**Computed shear modulus and mean nearest-neighbour distance of crystals that contain titanium**

Here you will find calculated values of the shear modulus and mean nearest-neighbour distance for 9 crystals that contain titanium. The calculations were done with SevenNet-0 in SevenNet.

```
crystal	structure	shear modulus (GPa)	mean nearest-neighbour distance (Å)
TiNbC2	P4/mmm	134.36	2.210
TiSiO4	I4_1md	128.85	1.800
BaSrZrTiO6	Pmmm	84.66	2.189
TiNbAl2Ru4	P4/mmm	59.26	2.642
TiNbFe4	F-43m	52.98	2.524
TiNbSiGe	Pm	48.11	2.549
TiMoSi2Ge2	F222	45.07	2.572
Ti3Co2Mo	Fmm2	26.97	2.506
Zr2HfTi3Al2Ni	Amm2	17.44	2.694
```

Looking at the shear modulus and the mean nearest-neighbour distance side by side, one tends to fall as the other rises. TiNbAl2Ru4 and Ti3Co2Mo go against this tendency. The shear modulus of TiNbAl2Ru4 (59.26 GPa) is higher than that of Ti3Co2Mo (26.97 GPa), yet its mean nearest-neighbour distance (2.642 Å) is larger than the mean nearest-neighbour distance of Ti3Co2Mo (2.506 Å). Of all crystals in the table, TiNbC2 has the highest shear modulus (134.36 GPa) and Zr2HfTi3Al2Ni the lowest (17.44 GPa).